In what follows, 13 crystals of space group Pmc2_1 are compared by their formation energy, density and mean nearest-neighbour distance, all calculated with r2SCAN in VASP 6.6.1.

| crystal | formation energy (eV/atom) | density (g/cm³) | mean nearest-neighbour distance (Å) |
|---|---|---|---|
| Zn3MoN4 | −0.25 | 5.79 | 1.8797 |
| NiRuGe2 | −0.28 | 9.04 | 2.3887 |
| TiWSi2 | −0.36 | 8.36 | 2.4805 |
| Pd2SiGe | −0.46 | 8.41 | 2.4583 |
| ScTaGa2Pd2 | −0.60 | 9.74 | 2.5957 |
| Rh2SiGe | −0.68 | 8.86 | 2.4293 |
| ZrTaSi2 | −0.69 | 8.35 | 2.5354 |
| LiHSe | −0.74 | 2.62 | 1.8506 |
| InAlN2 | −0.87 | 5.52 | 1.9563 |
| Zn2SeS | −0.90 | 4.76 | 2.3645 |
| ZnAlNO | −1.74 | 4.60 | 1.8636 |
| MoSnO5 | −1.75 | 4.42 | 1.8392 |
| MgZnO2 | −2.30 | 4.27 | 1.9643 |

At the top of the range in formation energy stands Zn3MoN4 with −0.25 eV/atom, while MgZnO2, with −2.30 eV/atom, sits at the bottom. As a rule, the density tends to be higher where the formation energy is higher. Against this tendency, Zn3MoN4 has a higher formation energy than ScTaGa2Pd2 (−0.25 eV/atom against −0.60 eV/atom) but a lower density (5.79 g/cm³ against 9.74 g/cm³). Splitting the table, the 3 crystals that contain oxygen average −1.93 eV/atom in formation energy, and the rest −0.58 eV/atom.